**Crystals of space group C222: calculated band gaps**

The band gaps shown here for 11 crystals of space group C222 were not measured but calculated, with PBEsol as implemented in GPAW. The calculations used structures that had previously been relaxed with PBE. Values of the mean atomic mass were taken from the chemical formula and did not come from the calculations.

| crystal | mean atomic mass (u) | band gap (eV) |
|---|---|---|
| TiSi2O6 | 22.2 | 4.10 |
| ZrSi2O6 | 27.0 | 5.00 |
| Si2SnO6 | 30.1 | 3.15 |
| ZrTi2MoO8 | 34.2 | 0.00 |
| HfSi2O6 | 36.7 | 4.91 |
| Cr2MoSi6 | 40.9 | 0.20 |
| AlGa5P6 | 46.8 | 1.55 |
| Ti2PdSi3 | 47.7 | 0.00 |
| Hf2TiWSi8 | 67.8 | 0.00 |
| W2MoSi6 | 70.2 | 0.00 |
| Zr2Ni2IrRuSi4 | 70.5 | 0.00 |

- No uniform direction of change in the band gap was found down the group, as the series TiSi2O6 4.10 eV, ZrSi2O6 5.00 eV, HfSi2O6 4.91 eV showed.
- The mean atomic mass and the band gap tended to move in opposite directions: where the mean atomic mass was higher, the band gap was usually smaller.
- This did not hold for AlGa5P6 and ZrTi2MoO8. The mean atomic mass of AlGa5P6, 46.8 u, exceeded that of ZrTi2MoO8, 34.2 u, but the band gap of AlGa5P6 was larger, at 1.55 eV against 0.00 eV.
- Among the crystals in the table, 5 contain oxygen. Their mean band gap was 3.43 eV, while that of the others was 0.29 eV.

As is usual for PBEsol, the calculated band gaps were expected to lie below measured values. The calculations themselves did not show that all the crystals were attainable, and some were known only as theoretical structures.